The effective electron mass and band gap of crystals that contain tellurium

Calculated effective electron mass and band gap are given for 13 crystals that contain tellurium. The calculations were done with r2SCAN in VASP 6.6.1. Relaxation of the structures was done beforehand, with PBE+D3(BJ). No calculation gives the mean atomic mass. It is read from the formula.

| crystal | structure | electron mass (mₑ) | band gap (eV) | mean atomic mass (u) |
|---|---|---|---|---|
| CdMoTeO6 | P-42_1m | 1.57 | 3.4 | 48.0 |
| P2TeO8 | C2/m | 0.71 | 1.5 | 28.9 |
| MoTeSe | P-6m2 | 0.70 | 0.7 | 100.8 |
| Mo4Te2SeS5 | Pm | 0.61 | 0.4 | 73.2 |
| MoSnTeO8 | P3m1 | 0.51 | 2.1 | 42.8 |
| TeO2 | Pbca | 0.50 | 2.4 | 53.2 |
| MoTeSe | P6_3mc | 0.48 | 0.7 | 100.8 |
| AlGa2InTe4 | P3m1 | 0.29 | 0.5 | 99.0 |
| AlSbTeSe2 | R3m | 0.24 | 0.4 | 86.9 |
| Bi2Sb2Te2SeS3 | Cm | 0.17 | 0.5 | 109.2 |
| BiSb3Te2Se4 | Pm | 0.12 | 0.4 | 114.5 |
| GaIn3TeSe3 | P3m1 | 0.11 | 0.7 | 97.3 |
| In2TeSe | Cm | 0.10 | 0.6 | 109.1 |

Of all entries, the effective electron mass of CdMoTeO6 is largest (1.57 mₑ). That of In2TeSe is smallest (0.10 mₑ). When the crystals are compared, a larger effective electron mass is usually matched by a lower mean atomic mass. One exception is MoTeSe (P-6m2) compared with AlSbTeSe2: MoTeSe (P-6m2) has the larger effective electron mass of the two (0.70 mₑ against 0.24 mₑ), yet its mean atomic mass is higher (100.8 u against 86.9 u). A further exception is given by MoTeSe (P6_3mc) and GaIn3TeSe3. The effective electron mass of MoTeSe (P6_3mc) is larger, 0.48 mₑ compared with 0.11 mₑ. Its mean atomic mass, however, is higher: 100.8 u for MoTeSe (P6_3mc), 97.3 u for GaIn3TeSe3.